### Maximum zone-centre phonon frequency without LO shift, elastic constant C44, bulk modulus and volume per atom computed for crystals of two elements

For 12 crystals of two elements, the table gives the maximum zone-centre phonon frequency without LO shift, elastic constant C44, bulk modulus and volume per atom as calculated in VASP 6.6.1 at the PBE+D3(BJ) level.

```
crystal            max. phonon at Γ, no LO shift (cm⁻¹)  C44 (GPa)  bulk modulus (GPa)  volume per atom (Å³)
InTe (P-6m2)                                      201.9      11.11                  23                35.190
InSe (P-6m2)                                      222.6      10.31                  27                29.324
InSe (R3m)                                        222.5      10.37                  27                29.316
GaSe (P6_3/mmc)                                   303.7       9.61                  31                24.530
ZnCl2 (P4_2/nmc)                                  309.3       8.76                  18                24.078
Sc2Se3 (R-3m)                                     293.4      13.61                  39                23.279
HfS2 (P6_3mc)                                     333.2       7.91                  40                21.835
SiS2 (I-42d)                                      541.5      40.27                  31                21.184
GaP (zinc blende)                                 357.1      67.56                  83                20.180
PtS2 (P6_3mc)                                     338.3      18.70                  57                18.516
InN (wurtzite)                                    554.9      45.94                 128                15.754
GaN (wurtzite)                                    670.8      89.89                 180                11.518
```

- GaN has the highest maximum zone-centre phonon frequency without LO shift in the table, 670.8 cm⁻¹, and InTe has the lowest maximum zone-centre phonon frequency without LO shift, 201.9 cm⁻¹.
- Compared pair by pair, the crystal whose maximum zone-centre phonon frequency without LO shift is higher usually has the smaller volume per atom.
- SiS2 and PtS2 run counter to this tendency. The maximum zone-centre phonon frequency without LO shift of SiS2 (541.5 cm⁻¹) exceeds that of PtS2 (338.3 cm⁻¹), whereas the volume per atom of SiS2 (21.184 Å³) is larger than that of PtS2 (18.516 Å³).
- Averaged over the 4 crystals that contain selenium, the maximum zone-centre phonon frequency without LO shift is 260.6 cm⁻¹. For the rest it is 413.4 cm⁻¹.